Calculated effective electron mass, minimum direct gap, longitudinal speed of sound and maximum zone-centre phonon frequency without LO shift of crystals of two elements

The table lists 10 crystals of two elements with their effective electron mass, minimum direct gap, longitudinal speed of sound and maximum zone-centre phonon frequency without LO shift, calculated with r2SCAN in VASP 6.6.1.

```
crystal             electron mass (mₑ)  minimum direct gap (eV)  longitudinal speed of sound (km/s)  max. phonon at Γ, no LO shift (cm⁻¹)
SiC (wurtzite)                   0.351                    4.486                                12.4                                   847
Cu2O (Pn-3m)                     0.920                    0.770                                 4.7                                   654
La2O3 (P-3m1)                    1.309                    4.363                                 5.2                                   442
ZnS (zinc blende)                0.196                    2.714                                 5.5                                   271
MgSe (rock salt)                 0.302                    3.445                                 5.6                                   184
CdSe (zinc blende)               0.092                    1.024                                 3.6                                   163
BaS (rock salt)                  0.444                    2.662                                 4.4                                   148
AgCl (rock salt)                 0.286                    3.523                                 3.3                                   116
CsCl (rock salt)                 0.420                    5.491                                 2.7                                   103
BaTe (rock salt)                 0.384                    2.338                                 3.3                                    94
```

The longitudinal speed of sound ranges from 2.7 km/s for CsCl to 12.4 km/s for SiC. A tendency is seen for the maximum zone-centre phonon frequency without LO shift to be higher in crystals whose longitudinal speed of sound is higher. MgSe and Cu2O run against this. MgSe has the higher longitudinal speed of sound (5.6 km/s against 4.7 km/s), but its maximum zone-centre phonon frequency without LO shift, 184 cm⁻¹, is lower than the 654 cm⁻¹ of Cu2O.